## Electron affinity, surface energy, ionisation energy and minimum direct gap of films that contain sodium

For each of 8 films that contain sodium, the table gives the electron affinity, surface energy, ionisation energy and minimum direct gap as calculated with PBEsol in CP2K 2026.2.

| crystal | crystal structure | film | electron affinity (eV) | surface energy (J/m²) | ionisation energy (eV) | minimum direct gap (eV) |
|---|---|---|---|---|---|---|
| NaZnF3(001) | Pnma | 5.4 Å | 3.27 | 0.5 | 7.12 | 3.85 |
| NaAgH2F4(010) | C2/m | 8.8 Å | 3.13 | 0.2 | 5.65 | 2.54 |
| Na2PtH6(110) | Fm-3m | 7.7 Å | 2.34 | 0.3 | 5.98 | 3.68 |
| Na5BrCl4(11-20) | R-3m | 4.0 Å | 2.19 | 0.3 | 6.43 | 4.23 |
| NaGaTe2(101) | I4/mcm | 15.5 Å | 4.27 | 0.4 | 4.86 | 0.72 |
| NaF(001) | rock salt | 4.7 Å | 1.11 | 0.3 | 6.76 | 5.65 |
| NaLiGa2Te4(100) | I-4 | 6.8 Å | 3.76 | 0.3 | 5.06 | 1.30 |
| NaLiV2O6(001) | C2/c | 5.4 Å | 3.99 | 0.4 | 7.16 | 3.20 |

Of all the entries, NaF(001) has the largest minimum direct gap, at 5.65 eV. The smallest minimum direct gap, 0.72 eV, is found for NaGaTe2(101). Where the electron affinity is larger, the minimum direct gap is mostly smaller. Compare NaZnF3(001) with NaAgH2F4(010): the electron affinity is 3.27 eV against 3.13 eV, so larger for NaZnF3(001), while the minimum direct gap of NaZnF3(001) is larger, 3.85 eV against 2.54 eV. Crystals that contain fluorine (3 in the table) average 4.01 eV in minimum direct gap, and the rest 2.63 eV.